## Computed minimum optical phonon frequency and density of states near the Fermi level for crystals that contain tin

The table lists the calculated minimum optical phonon frequency and density of states near the Fermi level of 7 crystals that contain tin. All values were obtained with PBEsol in the unnamed code.

```
crystal,min. optical phonon at Γ (cm⁻¹),DOS within 0.2 eV of the Fermi level (states/eV per atom)
Ni3Sn2Sb2 (C2/m),94,0.4
Zn3SnO4 (P4/mmm),-284,0.1
Cu4AuSn (F-43m),49,0.4
NiAuPdSn (P3m1),97,0.5
ScHfSn (P4/nmm),86,0.7
Cu4AgSn (C2),61,0.3
CaGeSnPb5O2 (Amm2),-66,0.3
```

The minimum optical phonon frequency is highest for NiAuPdSn (97 cm⁻¹) and lowest for Zn3SnO4 (-284 cm⁻¹). The densities of states near the Fermi level and minimum optical phonon frequencies in the table are broadly correlated: crystals with a higher density of states near the Fermi level mostly show a higher minimum optical phonon frequency. Counter to this tendency, the minimum optical phonon frequency of Cu4AuSn (49 cm⁻¹) is lower than that of Cu4AgSn (61 cm⁻¹), even though the density of states near the Fermi level of Cu4AuSn is higher (0.4 states/eV per atom vs 0.3 states/eV per atom).

In the table of phonon frequencies, negative values denote imaginary frequencies, which indicate that the structure is not stable in this form.